The table below gives the surface energy and mean nearest-neighbour distance of 14 films that contain oxygen, calculated with SevenNet-0+D3(BJ) in SevenNet.

| crystal | crystal structure | film | surface energy (J/m²) | mean nearest-neighbour distance (Å) |
|---|---|---|---|---|
| Ta2O5(010) | Cmmm | 13.0 Å | 0.849 | 1.938 |
| ZrGeO4(010) | Cmmm | 10.1 Å | 1.383 | 1.950 |
| SnSiO4(010) | Cmmm | 6.4 Å | 1.254 | 1.863 |
| CaHfO2F2(11-20) | R3m | 7.4 Å | 0.941 | 2.085 |
| La3YO6(11-20) | P3m1 | 7.7 Å | 1.216 | 2.269 |
| Mg2As2O7(110) | C2/m | 10.2 Å | 0.725 | 1.768 |
| LiNbO3(10-11) | R-3 | 17.3 Å | 0.971 | 1.920 |
| AgReO4(001) | I4_1/a | 5.8 Å | 0.356 | 1.870 |
| Ba3ZnN2O(110) | P4/mmm | 14.4 Å | 0.448 | 2.283 |
| AlGaIn2O6(11-20) | R-3 | 5.3 Å | 0.989 | 1.924 |
| Al2O3(0001) | R-3c | 4.4 Å | 2.075 | 1.745 |
| LiAlO2(11-20) | R-3m | 5.6 Å | 2.323 | 1.857 |
| In2O3(0001) | R-3c | 4.8 Å | 1.308 | 2.042 |
| ZrSO(100) | P4/nmm | 5.4 Å | 1.458 | 2.288 |

For this set of crystals, surface energy and mean nearest-neighbour distance appear to be unrelated. The surface energy runs from 0.356 J/m² for AgReO4(001) up to 2.323 J/m² for LiAlO2(11-20). Averaged over the 3 crystals that contain aluminium, the surface energy is 1.796 J/m², compared with 0.992 J/m² for the remaining ones.